Films that contain antimony and their ionisation energy and band gap

This table covers 9 films that contain antimony. For each, it gives the ionisation energy and band gap. We calculated them with LAK in VASP. The crystal structures had been relaxed with PBEsol before these calculations.

```
crystal,crystal structure,film,ionisation energy (eV),band gap (eV)
CsSbO2(001),C2/c,4.7 Å,4.56,2.771
KSbO2(001),C2/c,9.2 Å,4.61,2.402
AlIn2Sb2P(010),Imm2,11.0 Å,4.65,0.642
AlGa2Sb2As(010),Imm2,8.5 Å,4.84,0.987
Al2SbP(11-20),P3m1,8.2 Å,5.29,1.661
AlSb(110),zinc blende,19.6 Å,5.00,1.000
Al2GaSbP2(010),–,"12 Å, Sb at the surface",4.31,0.522
GaSb(110),zinc blende,4.3 Å,4.90,1.139
Ga5Sb2As2P(11-20),R3m,4.1 Å,5.26,1.657
```

The ionisation energy is highest for Al2SbP(11-20), at 5.29 eV. It is lowest for Al2GaSbP2(010), at 4.31 eV. There is no clear trend between the ionisation energy and the band gap among these crystals.